## Ionisation energy, electron affinity and band gap of sheets that contain tellurium: calculated values

Below, 7 sheets that contain tellurium are listed together with their ionisation energy, electron affinity and band gap, which were obtained from LDA calculations in VASP. Prior to these calculations, all structures were relaxed with r2SCAN+D3(BJ).

| crystal | form | ionisation energy (eV) | electron affinity (eV) | band gap (eV) |
|---|---|---|---|---|
| GeBiTe3 | 3 layers | 5.20 | 4.726 | 0.47 |
| In2TeSe | 2 layers | 5.32 | 4.356 | 0.97 |
| Mo2TeS3 | 2 layers | 5.35 | 4.251 | 1.10 |
| MoTe4Br | single layer | 5.38 | 4.317 | 1.06 |
| Ga4TeSe3 | 2 layers | 5.38 | 4.248 | 1.13 |
| ThTe2I2 | 2 layers | 5.61 | 4.557 | 1.05 |
| ThTe3 | 2 layers | 5.71 | 5.123 | 0.59 |

A tendency is seen for the electron affinity to fall as the band gap rises: a larger band gap mostly goes with a smaller electron affinity. Against the trend, a larger band gap is found for ThTe2I2 than for In2TeSe (1.05 eV and 0.97 eV), whereas the electron affinity of ThTe2I2 is larger: 4.557 eV, compared with 4.356 eV.